Computed mean nearest-neighbour distance and minimum direct gap for single layers

All values of mean nearest-neighbour distance and minimum direct gap in the table refer to 7 single layers and were computed with VASP 6.6.1 at the PBEsol level.

```
crystal,mean nearest-neighbour distance (Å),minimum direct gap (eV)
Zr4TeSe4S3,2.6131,0.27
InBiTeSe2,2.8316,1.10
ScTa2BiS4O4,2.1770,1.82
GeC,1.8554,2.11
LiSbBr4,2.7537,2.20
LiIO4,1.8245,2.94
SrIBr,3.1172,4.48
```

The data do not reveal a clear dependence of the mean nearest-neighbour distance on the minimum direct gap. Among the crystals in the table, SrIBr has the largest minimum direct gap (4.48 eV), whereas Zr4TeSe4S3 has the smallest (0.27 eV).